## Calculated effective electron mass and density for crystals of space group Cm

This entry holds the effective electron mass and density of 12 crystals of space group Cm, as calculated with PBE in GPAW.

| crystal | electron mass (mₑ) | density (g/cm³) |
|---|---|---|
| BaSrTi2O6 | 1.15 | 5.4 |
| YAl3P3N | 0.49 | 2.9 |
| Mg2SiGeO6 | 0.37 | 4.1 |
| Mg3ZnSe4 | 0.17 | 3.6 |
| MgZn6CdO8 | 0.15 | 5.3 |
| MgZn3Se4 | 0.12 | 4.6 |
| Zn6Se5S | 0.10 | 4.9 |
| Zn2CdSe2S | 0.10 | 5.0 |
| AlIn2AsP2 | 0.07 | 4.3 |
| ZnCd3Te2SeS | 0.06 | 5.3 |
| Al3Ga3SbAs5 | 0.05 | 4.4 |
| Al2GaIn2As5 | 0.03 | 4.7 |

In this table I see no clear relation between density and effective electron mass. The calculations do not establish that each of these crystals can be made. Some of them are, for now, only on paper.